**Calculated outward shift of the neighbours and maximum gap near the Fermi level of point defects in crystals that contain sodium**

For this numerical experiment the outward shift of the neighbours and maximum gap near the Fermi level of 8 point defects in crystals that contain sodium were calculated with PBE, using GPAW 26.7.0, and the results are collected in the following table.

| crystal | crystal structure | defect | mean outward shift of neighbours (Å) | max. gap near the Fermi level (eV) |
|---|---|---|---|---|
| NaAlO2 | R-3m | Na-on-Al antisite, +1.2% biaxial strain in the (0001) plane, cell of 28 atoms | 0.217 | 4.61 |
| NaTeH6O6F | R3 | H vacancy (site 1 of 2), cell of 29 atoms | 0.177 | 2.89 |
| KNaCl2 | R-3m | K vacancy, cell of 27 atoms | 0.123 | 5.01 |
| Na2BrCl | R-3m | Cl vacancy, cell of 27 atoms | 0.025 | 3.11 |
| KNaLi2Se2 | P4mm | K-on-Na antisite, cell of 24 atoms | 0.024 | 2.27 |
| Na3BrCl2 | P-6m2 | Cl-on-Br antisite, cell of 24 atoms | -0.062 | 4.01 |
| Na2LiGaAs2 | Cmce | As vacancy (site 2 of 2), cell of 23 atoms | -0.074 | 0.38 |
| Na2SeO4 | Fddd | Se vacancy, cell of 27 atoms | -0.372 | 1.86 |

The maximum gap near the Fermi level spans a range from 0.38 eV for the As vacancy in Na2LiGaAs2 up to 5.01 eV for the K vacancy in KNaCl2. Crystals with a larger outward shift of the neighbours tend to have a larger maximum gap near the Fermi level as well, although the trend is not strict. One pair that departs from this trend is the H vacancy in NaTeH6O6F and the Cl-on-Br antisite in Na3BrCl2. Although the outward shift of the neighbours of the H vacancy in NaTeH6O6F is larger (0.177 Å compared with -0.062 Å), its maximum gap near the Fermi level of 2.89 eV is smaller than the 4.01 eV found for the Cl-on-Br antisite in Na3BrCl2. Splitting the table into the 3 crystals that contain chlorine and the rest, we obtain mean maximum gap near the Fermi level values of 4.04 eV and 2.40 eV, respectively.